Using PBE+D3(BJ) in CP2K, we obtain the band gaps of 6 crystals of space group Cm that contain tin. The table below lists the results. The crystal structures come from an earlier relaxation with PBE. The mean atomic mass is given by the formula and is not a calculated result.

| crystal | band gap (eV) | mean atomic mass (u) |
|---|---|---|
| Sn5SbAs6 | 0.000 | 97.07 |
| Si2Ge5Sn5 | 0.000 | 84.41 |
| Ga2Cd3SnO8 | 0.354 | 51.67 |
| Si4SnC5 | 1.136 | 29.11 |
| Al2SiSnO7 | 2.797 | 28.43 |
| Al4Si2GeSnO14 | 2.925 | 26.34 |

The 3 crystals that contain oxygen have a mean band gap of 2.025 eV, the others a mean of 0.379 eV. In most cases, a crystal with a larger band gap has a lower mean atomic mass.